For 17 crystals of four elements I ran PBE calculations in FLEUR MaX-R8.1 to get the Fermi velocity and maximum atomic spin moment. The values are in the table. Geometries: relaxed earlier with PBEsol, then kept fixed for these calculations. Mean atomic masses follow from the formulas alone.

| crystal | mean Fermi velocity (×10⁵ m/s) | max. spin moment of an atom (μB) | mean atomic mass (u) |
|---|---|---|---|
| FeCoNiPt (Pmmm) | 3.51 | 2.9 | 92.1 |
| KTiPBr (R3m) | 0.94 | 0.8 | 49.5 |
| AlCoNiIr (Pmmm) | 2.54 | 1.1 | 84.2 |
| CoNiCuRu (F-43m) | 1.52 | 1.9 | 70.6 |
| FeCoNiPt (P2/m) | 3.24 | 2.9 | 92.1 |
| FeMoBiP (P3m1) | 2.31 | 1.3 | 97.9 |
| MnInNiPd (F-43m) | 5.69 | 3.7 | 83.7 |
| CoNiPdPt (Pmmm) | 2.81 | 2.0 | 104.8 |
| TiNiCuW (F-43m) | 2.04 | 0.0 | 88.5 |
| MnInAgPd (F-43m) | 6.58 | 3.9 | 96.0 |
| CuAgRhRu (F-43m) | 2.30 | 0.8 | 93.8 |
| MnInNiAu (F-43m) | 5.84 | 3.7 | 106.4 |
| KTiPI (R3m) | 1.06 | 0.8 | 61.2 |
| FeNiPdRh (Pmmm) | 3.50 | 3.1 | 81.0 |
| CoPtIrRu (P4mm) | 3.65 | 1.4 | 136.8 |
| AlCoNiRu (F-43m) | 1.97 | 1.0 | 61.4 |
| MnFeCoNi (Pmmm) | 2.61 | 1.7 | 57.1 |

Of all rows, MnInAgPd shows the largest maximum atomic spin moment, at 3.9 μB. The smallest maximum atomic spin moment belongs to TiNiCuW, at 0.0 μB. Where the Fermi velocity is higher, the maximum atomic spin moment is usually larger too. The rule is not strict. AlCoNiIr and CoNiCuRu do not fit the trend: Fermi velocity 2.54 ×10⁵ m/s against 1.52 ×10⁵ m/s, yet maximum atomic spin moment 1.1 μB against 1.9 μB, so the maximum atomic spin moment of AlCoNiIr is smaller. Averaged over the 3 crystals that contain indium, the maximum atomic spin moment is 3.8 μB. For the rest it is 1.6 μB.